What follows is a table of 11 point defects in crystals that contain tungsten with their defect formation energy and gap between filled and empty levels, each value calculated with PBE+D3(BJ) in GPAW 26.7.0.

| crystal | crystal structure | defect | defect formation energy (eV) | gap between filled and empty levels (eV) |
|---|---|---|---|---|
| WMo2Se3S3 | Cm | Mo vacancy (next to 2 S and 4 Se), cell of 26 atoms | 6.0 | 0.000 |
| WMoSe2S2 | P3m1 | Se-on-W antisite (next to 6 S), cell of 36 atoms | 5.5 | 0.000 |
| W4Se5S3 | P3m1 | W vacancy (site 2 of 4), cell of 35 atoms | 5.3 | 0.000 |
| W2Se3S | Pmn2_1 | S-on-W antisite (next to 6 Se), cell of 24 atoms | 4.6 | 0.000 |
| WTeS | P-6m2 | Te-on-W antisite (next to 6 S), cell of 24 atoms | 4.5 | 0.000 |
| WMo3Se8 | P-6m2 | Se vacancy (site 3 of 4), cell of 35 atoms | 3.1 | 0.265 |
| WSeS | P-6m2 | Se vacancy, cell of 23 atoms | 2.9 | 0.687 |
| WMoSe4 | P-6m2 | O interstitial, cell of 25 atoms | 0.9 | 0.695 |
| WMo3Se2S6 | P3m1 | Se-on-S antisite (site 4 of 6), cell of 36 atoms | 0.6 | 0.361 |
| W2Mo2SeS7 | Pm | Se-on-S antisite (site 6 of 7), cell of 24 atoms | 0.6 | 0.777 |
| W2Mo2Se7S | P3m1 | S-on-Se antisite (site 2 of 7), cell of 36 atoms | -0.5 | 0.524 |

The defect formation energy tends to move opposite to the gap between filled and empty levels, in the sense that crystals whose gap between filled and empty levels is larger mostly have a lower defect formation energy. The Se vacancy in WSeS and the Se-on-S antisite in WMo3Se2S6 go against the trend. With a gap between filled and empty levels of 0.687 eV, the Se vacancy in WSeS lies above the Se-on-S antisite in WMo3Se2S6 at 0.361 eV, while its defect formation energy is higher, at 2.9 eV against 0.6 eV. The O interstitial in WMoSe4 is likewise out of line when set next to the S-on-Se antisite in W2Mo2Se7S. It has the larger gap between filled and empty levels of the two (0.695 eV, against 0.524 eV for the S-on-Se antisite in W2Mo2Se7S), while its defect formation energy of 0.9 eV is higher than the -0.5 eV found for the S-on-Se antisite in W2Mo2Se7S.

Each defect is neutral, and its energy is for atoms exchanged with the pure elements.